Crystals that contain oxygen and their density, band gap, maximum atomic spin moment and mean nearest-neighbour distance

In this section I turn to 9 crystals that contain oxygen. Their density, band gap, maximum atomic spin moment and mean nearest-neighbour distance, as listed below, come from calculations with r2SCAN that I carried out in the unnamed plane-wave code.

| crystal | density (g/cm³) | band gap (eV) | max. spin moment of an atom (μB) | mean nearest-neighbour distance (Å) |
|---|---|---|---|---|
| LiMnAsO4 (Pnma) | 4.1 | 1.5 | 4.20 | 1.8206 |
| NaMnPO4 (Pnma) | 3.5 | 3.0 | 4.19 | 1.7360 |
| SrYFe2O5 (P4/mmm) | 5.6 | 0.0 | 3.66 | 2.0966 |
| Sr2MnMoO6 (Fm-3m) | 5.6 | 0.0 | 3.65 | 2.1145 |
| BiFeO3 (cubic perovskite) | 9.0 | 0.0 | 3.36 | 2.0929 |
| Mn4C3O (R-3m) | 6.2 | 0.0 | 3.20 | 2.0450 |
| RbErO2 (R-3m) | 7.0 | 2.8 | 2.95 | 2.4477 |
| SrCoGe2O6 (C2/c) | 5.1 | 1.6 | 2.66 | 1.8508 |
| CuSiO3 (Imm2) | 5.4 | 0.0 | 0.62 | 1.8100 |

The mean nearest-neighbour distance ranges from 1.7360 Å for NaMnPO4 to 2.4477 Å for RbErO2. I find that density and mean nearest-neighbour distance tend to rise together: where the density is higher, the mean nearest-neighbour distance is usually larger as well. A counterexample: BiFeO3 (density 9.0 g/cm³, mean nearest-neighbour distance 2.0929 Å) and Sr2MnMoO6 (density 5.6 g/cm³, mean nearest-neighbour distance 2.1145 Å). The density of BiFeO3 is higher, yet its mean nearest-neighbour distance is smaller.

Calculations of this kind do not show whether all of these crystals can be made, and some of them exist only on paper.